### Crystals that contain tin: formation energy, volume per atom and minimum direct gap

For 9 crystals that contain tin, the formation energy, volume per atom and minimum direct gap were calculated with LAK. The calculations were run in VASP 6.6.1, and the results are collected in the table. The mean atomic mass column is obtained from the formula alone, not from the calculations.

| crystal | structure | formation energy (eV/atom) | volume per atom (Å³) | minimum direct gap (eV) | mean atomic mass (u) |
|---|---|---|---|---|---|
| Si4SnC5 | R3m | 0.051 | 11.57 | 3.2 | 29.1 |
| KYSn2O6 | Amm2 | -2.411 | 13.36 | 3.3 | 46.1 |
| K2WSnO6 | Fm-3m | -2.268 | 12.81 | 3.3 | 47.7 |
| Hf2SiSnO8 | I-4m2 | -3.100 | 12.04 | 4.3 | 52.6 |
| Ag2WSnO6 | R-3 | -1.625 | 12.34 | 2.5 | 61.4 |
| BaSrHfSnO6 | F-43m | -3.170 | 14.20 | 5.0 | 61.8 |
| SrSn2PbO6 | P-6m2 | -1.824 | 15.46 | 3.2 | 62.8 |
| TiSnPb2O6 | P4/mmm | -2.189 | 13.16 | 2.4 | 67.7 |
| TiSnPb2O6 | Imm2 | -2.209 | 13.40 | 3.2 | 67.7 |

For BaSrHfSnO6, a minimum direct gap of 5.0 eV is calculated, which is the largest in the table. The smallest minimum direct gap is that of TiSnPb2O6 (P4/mmm), 2.4 eV. A tendency can be seen for the minimum direct gap to be smaller in crystals whose formation energy is higher. An exception is found for Si4SnC5 and TiSnPb2O6 (P4/mmm): the formation energy of Si4SnC5 is higher (0.051 eV/atom against -2.189 eV/atom), yet its minimum direct gap is larger (3.2 eV against 2.4 eV).